**Computed volume per atom and density for crystals that contain gallium**

Calculations with SevenNet-l3i5 in SevenNet 0.13.0 gave the volume per atom and density of 15 crystals that contain gallium, which are collected in the table below. Unlike the other columns, the mean atomic mass was taken from the formula rather than calculated.

```
crystal      structure  mean atomic mass (u)  volume per atom (Å³)  density (g/cm³)
Ti3GaO6             R3                 30.93                 10.58              4.9
ScTiGa2O6           R3                 32.83                 10.77              5.1
Sc3GaO6             R3                 30.06                 11.47              4.4
GaFe2Co        Heusler                 60.09                 11.98              8.3
GaInO3        P6_3/mmc                 46.51                 11.99              6.4
La2TiGaO6          R-3                 49.14                 12.33              6.6
Sr2TaGaO6       P4/mcc                 52.19                 12.76              6.8
Ga6FeMo           C2/m                 71.27                 15.10              7.8
LiGa2Pd          Pm-3m                 63.20                 15.43              6.8
Ga2InAsP2           Cm                 65.19                 23.55              4.6
GaInP2            P3m1                 61.62                 23.66              4.3
GaInCu2Se4       I-42m                 78.44                 23.95              5.4
GaIn4As4P          R3m                 85.97                 27.82              5.1
GaIn3Sb2As2        R3m                100.94                 31.50              5.3
AlGaIn2Sb4       P-4m2                101.67                 33.15              5.1
```

Of the crystals in the table, AlGaIn2Sb4 had the largest volume per atom, at 33.15 Å³, and Ti3GaO6 the smallest, at 10.58 Å³. The mean atomic mass and the volume per atom generally rose together: a higher mean atomic mass mostly went with a larger volume per atom. Compared with GaInP2, Ga6FeMo had a higher mean atomic mass, 71.27 u against 61.62 u, and yet a smaller volume per atom, 15.10 Å³ against 23.66 Å³, contrary to the tendency. Another such case was found for GaFe2Co and La2TiGaO6. Of the two, GaFe2Co had the higher mean atomic mass, at 60.09 u compared with 49.14 u for La2TiGaO6, but its volume per atom was smaller, at 11.98 Å³ against 12.33 Å³. Averaged over the 7 crystals that contain indium, the volume per atom was 25.09 Å³, and over the remaining ones 12.55 Å³.